# Computed elastic constant C12, phonon-limited resistivity at 300 K, electron–phonon coupling constant and volume per atom of crystals that contain niobium

We calculated elastic constant C12, phonon-limited resistivity at 300 K, electron–phonon coupling constant and volume per atom for 10 crystals that contain niobium with PBEsol in the unnamed code, and the results are collected in the table below.

```
crystal,structure,C12 (GPa),resistivity from phonons at 300 K (μΩ cm),electron–phonon coupling λ,volume per atom (Å³)
Zr2Nb2CN,P4mm,157.48,53.71,0.78,14.8
NbAlMo2,P4/mmm,158.38,51.38,1.00,15.8
Nb4VC2N3,P-6m2,207.40,37.03,0.40,10.5
Nb5MoN6,P-6m2,225.36,29.66,0.32,10.3
ZrHf2NbN4,I-4m2,112.96,28.78,1.49,11.3
HfNbSi,P3m1,84.79,28.71,0.47,18.5
NbNi3,P6_3/mmc,162.06,25.30,0.28,11.9
HfNb5N6,P-6m2,207.62,23.53,0.25,10.6
TiNbCo6,P-6m2,180.92,17.57,0.27,11.3
NbAl5Rh4,P4/mmm,120.25,12.21,0.20,13.8
```

- The volume per atom is largest for HfNbSi, at 18.5 Å³, and smallest for Nb5MoN6, at 10.3 Å³.
- Sorting by elastic constant C12 mostly sorts by volume per atom in reverse: crystals with a higher elastic constant C12 generally show a smaller volume per atom.
- NbAlMo2 goes against this: its elastic constant C12 is higher than that of ZrHf2NbN4 (158.38 GPa against 112.96 GPa), yet its volume per atom is larger (15.8 Å³ against 11.3 Å³).
- The 5 crystals that contain nitrogen have a mean volume per atom of 11.5 Å³, against 14.3 Å³ for the rest.